For 6 silicon vacancies, the outward shift of the neighbours and maximum shift of a host atom were calculated with PBE using VASP. The results are given in the table.

| crystal | crystal structure | defect | mean outward shift of neighbours (Å) | max. shift of a host atom (Å) |
|---|---|---|---|---|
| Si4Ge3Sn | Cm | Si vacancy (next to 3 Si and 1 Sn), cell of 31 atoms | -0.44 | 1.86 |
| Ta5Si3 | I4/mcm | Si vacancy (9-fold site), cell of 31 atoms | -0.05 | 0.14 |
| CoNi2Si6 | P-3m1 | Si vacancy (next to 4 Ni), cell of 35 atoms | 0.03 | 0.06 |
| Si3Sn | P-4m2 | Si vacancy (next to 2 Si and 2 Sn), cell of 31 atoms | -0.18 | 0.45 |
| Mo3Si | Pm-3n | Si vacancy, cell of 31 atoms | -0.03 | 0.03 |
| Si5Ge | Cmc2_1 | Si vacancy (site 5 of 5), cell of 35 atoms | -0.09 | 0.49 |

In general, the outward shift of the neighbours is smaller where the maximum shift of a host atom is larger. The Si vacancy in CoNi2Si6 and the Si vacancy in Mo3Si do not follow this trend. The Si vacancy in CoNi2Si6 has the larger maximum shift of a host atom (0.06 Å against 0.03 Å), but its outward shift of the neighbours is larger (0.03 Å against -0.03 Å). Of the crystals in the table, the Si vacancy in Si4Ge3Sn has the largest maximum shift of a host atom (1.86 Å) and the Si vacancy in Mo3Si the smallest maximum shift of a host atom (0.03 Å).